### Table of calculated volume per atom, transverse speed of sound, longitudinal speed of sound and Young's modulus: elemental crystals

The volume per atom, transverse speed of sound, longitudinal speed of sound and Young's modulus of 12 elemental crystals are listed in the table below. All values were calculated with EAM in LAMMPS.

| crystal | volume per atom (Å³) | transverse speed of sound (km/s) | longitudinal speed of sound (km/s) | Young's modulus (GPa) |
|---|---|---|---|---|
| Ru (hcp) | 13.6 | 3.95 | 7.6 | 506.5 |
| Ru (fcc) | 14.3 | 4.22 | 7.2 | 516.4 |
| Mo (bcc) | 15.6 | 3.48 | 6.5 | 320.4 |
| Mg (C2/m) | 22.7 | 3.24 | 5.9 | 47.9 |
| Co (fcc) | 11.2 | 2.62 | 5.4 | 161.4 |
| Re (hcp) | 14.7 | 2.83 | 5.4 | 441.6 |
| Re (fcc) | 14.8 | 2.78 | 5.3 | 423.2 |
| Zr (fcc) | 23.3 | 2.06 | 4.4 | 75.4 |
| Ta (bcc) | 18.0 | 2.02 | 4.1 | 182.9 |
| Pt (R-3m) | 15.1 | 1.23 | 3.9 | 94.6 |
| Au (hcp) | 17.0 | 1.22 | 3.3 | 80.8 |
| Au (P6_3/mmc) | 17.0 | 1.21 | 3.3 | 79.5 |

Crystals with a higher longitudinal speed of sound tend to have a higher transverse speed of sound as well. The tendency does not hold for Ru (hcp) and Ru (fcc). With a longitudinal speed of sound of 7.6 km/s, Ru (hcp) exceeds Ru (fcc) (7.2 km/s), but its transverse speed of sound, 3.95 km/s, is lower than that of Ru (fcc), 4.22 km/s. Values of the transverse speed of sound range from 1.21 km/s for Au (P6_3/mmc) to 4.22 km/s for Ru (fcc).